Calculations with PBE, run in Quantum ESPRESSO, supply the volume per atom, density and formation energy of the 10 crystals that contain hafnium in the table. The formula alone determines the mean atomic mass, so this column is not a calculated result.

```
crystal,structure,mean atomic mass (u),volume per atom (Å³),density (g/cm³),formation energy (eV/atom)
Hf3Ti,Imm2,145.8,21.33,11.35,0.0278
HfTi2Ni3Sn3,Imm2,89.6,18.14,8.20,-0.5501
HfFePdSi2,I-4m2,79.4,14.68,8.98,-0.5951
HfRuN2,P-6m2,76.9,11.04,11.57,-0.1655
HfTiO2,P-6,64.6,11.62,9.23,-2.5440
HfWO5,I4mm,63.2,19.67,5.34,-2.5972
Hf3Ti4N7,Immm,58.9,10.61,9.22,-1.7157
Hf2Al3C4,P6_3/mmc,54.0,11.88,7.55,-0.5422
Hf2SiSnO8,Pmm2,52.6,26.36,3.32,-2.5947
HfSiGeSnO8,P2,43.8,10.54,6.90,-2.2038
```

The table shows a tendency for the density to increase along with the formation energy. Compare Hf2Al3C4 with HfTiO2: the formation energy of Hf2Al3C4, −0.5422 eV/atom, exceeds that of HfTiO2, −2.5440 eV/atom, yet the density of Hf2Al3C4, 7.55 g/cm³, is lower than the 9.23 g/cm³ of HfTiO2.